Maximum zone-centre phonon frequency without LO shift and shear modulus of crystals that contain cadmium

Calculated with PET-OMat-S in UPET: maximum zone-centre phonon frequency without LO shift and shear modulus for 14 crystals that contain cadmium. Mean atomic mass is taken from the formula alone.

| crystal | mean atomic mass (u) | max. phonon at Γ, no LO shift (cm⁻¹) | shear modulus (GPa) |
|---|---|---|---|
| MgCdHg3Se5 (Imm2) | 113.3 | 273.4 | 15.04 |
| Cd3Pd3Sb2 (Pm) | 112.5 | 173.4 | 15.69 |
| BaCaCd4Sb4 (P2/m) | 111.4 | 142.1 | 15.47 |
| CdHg4S5 (I-4m2) | 107.5 | 257.3 | 17.22 |
| LiCd2Ru (Heusler) | 83.2 | 310.3 | 30.85 |
| TaGaCd2P4 (Pmm2) | 74.9 | 389.4 | 17.89 |
| MgSc4CdSe8 (F-43m) | 67.7 | 284.2 | 20.12 |
| Mg2Cd2HgS5 (P3m1) | 63.4 | 362.7 | 17.91 |
| BeCdSeS (Cm) | 58.1 | 582.8 | 27.99 |
| MgZnCd2S4 (Cm) | 55.3 | 331.5 | 20.81 |
| Ga2CdS4 (spinel) | 54.3 | 371.3 | 25.73 |
| RbKCd2F6 (Fm-3m) | 46.3 | 478.8 | 21.88 |
| ZnCdCo2O4 (Cm) | 45.0 | 509.6 | 28.51 |
| CdCoF4 (Cmmm) | 41.2 | 460.7 | 26.99 |

On the whole, shear modulus runs against mean atomic mass: the higher the mean atomic mass, the lower the shear modulus, with exceptions. LiCd2Ru and MgZnCd2S4 go against this: LiCd2Ru has the higher mean atomic mass (83.2 u against 55.3 u) but the higher shear modulus (30.85 GPa against 20.81 GPa).